Gap between filled and empty levels and maximum shift of a host atom of oxygen vacancies

Calculations with PBE in the unnamed code gave the gap between filled and empty levels and maximum shift of a host atom listed here for 13 oxygen vacancies.

\begin{tabular}{lrrrr}
\hline
crystal & crystal structure & defect & gap between filled and empty levels (eV) & max. shift of a host atom (Å) \\
\hline
Mg2Al3InO8 & Cm & O vacancy (site 7 of 8), cell of 55 atoms & 1.86 & 0.050 \\
Sc2TaNbO8 & P2 & O vacancy (site 3 of 4), cell of 23 atoms & 0.68 & 0.078 \\
LaGd3O6 & Pm & O vacancy (site 4 of 6), cell of 29 atoms & 0.31 & 0.084 \\
Y2O3 & Ia-3 & O vacancy, cell of 39 atoms & 1.09 & 0.087 \\
HfTiO4 & C2/m & O vacancy (site 1 of 4), cell of 35 atoms & 0.61 & 0.183 \\
Lu4NbAlO10 & Cc & O vacancy (site 4 of 10), cell of 31 atoms & 0.91 & 0.229 \\
NaCo5O3F5 & Cm & O vacancy (site 3 of 3), cell of 27 atoms & 0.00 & 0.240 \\
ZrTiPb2O6 & Pmm2 & O vacancy (next to 1 Ti and 1 Zr), cell of 29 atoms & 0.77 & 0.302 \\
CaGe2O5 & P-1 & O vacancy (site 5 of 5), cell of 31 atoms & 2.16 & 0.323 \\
Zn3CdO4 & P3m1 & O vacancy (site 3 of 8), cell of 47 atoms & 0.13 & 0.324 \\
Cu2O & Pn-3m & O vacancy, cell of 23 atoms & 0.91 & 0.325 \\
Ba2TiSnO6 & Amm2 & O vacancy (next to 1 Sn and 1 Ti), cell of 29 atoms & 1.21 & 0.331 \\
WMoO6 & P4mm & O vacancy (next to 1 Mo), cell of 31 atoms & 0.00 & 0.529 \\
\hline
\end{tabular}

The gap between filled and empty levels and the maximum shift of a host atom show no clear relation in this table. The maximum shift of a host atom is largest for the O vacancy in WMoO6 (0.529 Å) and smallest for the O vacancy in Mg2Al3InO8 (0.050 Å).